### Outward shift of the neighbours, defect formation energy and maximum shift of a host atom: calculated values for indium vacancies in crystals that contain phosphorus

This table gives calculated values of the outward shift of the neighbours, defect formation energy and maximum shift of a host atom for 21 indium vacancies in crystals that contain phosphorus, obtained with PET-OMat-S in UPET.

| crystal | crystal structure | defect | mean outward shift of neighbours (Å) | defect formation energy (eV) | max. shift of a host atom (Å) |
|---|---|---|---|---|---|
| GaIn3P4 | R3m | In vacancy (site 2 of 3), cell of 31 atoms | −0.1 | 3.9 | 0.16 |
| Al3InP4 | P-43m | In vacancy, cell of 31 atoms | −0.2 | 4.3 | 0.16 |
| Ga2In2AsP3 | R3m | In vacancy (next to 4 P), cell of 31 atoms | −0.2 | 3.6 | 0.22 |
| Ga2In3As2P3 | R3m | In vacancy (next to 4 P), cell of 29 atoms | −0.2 | 3.7 | 0.22 |
| In4As3P | R3m | In vacancy (site 4 of 4), cell of 31 atoms | −0.2 | 3.2 | 0.23 |
| In3AsP2 | P3m1 | In vacancy (next to 4 P), cell of 23 atoms | −0.1 | 3.9 | 0.24 |
| AlGaInP3 | P3m1 | In vacancy, cell of 23 atoms | −0.2 | 3.8 | 0.25 |
| AlIn3AsP3 | Pm | In vacancy (site 1 of 3), cell of 31 atoms | −0.2 | 4.0 | 0.30 |
| AlGa2In3P6 | Pm | In vacancy (site 3 of 3), cell of 23 atoms | −0.2 | 4.0 | 0.33 |
| Ga2InP3 | I-4m2 | In vacancy, cell of 29 atoms | −0.3 | 3.6 | 0.35 |
| InBSbP | R3m | In vacancy, cell of 27 atoms | −0.4 | 2.2 | 0.41 |
| In2AsP | P-4m2 | In vacancy, cell of 31 atoms | −0.3 | 3.5 | 0.42 |
| Al4In2PN5 | P3m1 | In vacancy (4-fold site), cell of 35 atoms | 0.2 | 4.8 | 0.44 |
| In4AsP3 | R3m | In vacancy (site 3 of 4), +1% biaxial strain in the (0001) plane, cell of 31 atoms | −0.2 | 3.6 | 0.44 |
| AlIn2Sb2P | P3m1 | In vacancy (next to 1 P and 3 Sb), cell of 23 atoms | −0.4 | 1.7 | 0.52 |
| In4Sb3P | Pmm2 | In vacancy (next to 4 Sb), cell of 31 atoms | −0.5 | 2.1 | 0.52 |
| AlIn3P3N | Amm2 | In vacancy (next to 2 N and 2 P), cell of 31 atoms | 0.2 | 4.3 | 0.56 |
| AlInAsP | R3m | In vacancy, cell of 27 atoms | −0.4 | 2.6 | 0.57 |
| GaInSbP | R3m | In vacancy, cell of 27 atoms | −0.5 | 0.6 | 0.60 |
| AlInB2P4 | R3m | In vacancy, cell of 31 atoms | −0.5 | −0.6 | 0.69 |
| Ga2In5P7 | Imm2 | In vacancy (site 3 of 3), cell of 27 atoms | −0.5 | 3.9 | 0.80 |

Of the crystals listed, the In vacancy in Al4In2PN5 has the highest defect formation energy, 4.8 eV, and the In vacancy in AlInB2P4 has the lowest, −0.6 eV. Sorted by defect formation energy, the crystals fall roughly into the same order by outward shift of the neighbours. A higher defect formation energy usually comes with a larger outward shift of the neighbours.

The In vacancy in Ga2In5P7 and the In vacancy in In4As3P run against this tendency. Although the defect formation energy of the In vacancy in Ga2In5P7 is higher, 3.9 eV as against 3.2 eV, its outward shift of the neighbours (−0.5 Å) is smaller than that of the In vacancy in In4As3P (−0.2 Å). The mean defect formation energy is 1.7 eV for the 4 crystals that contain antimony and 3.5 eV for all others.

Energies of the defects refer to the neutral state and to exchange of atoms with the pure elements.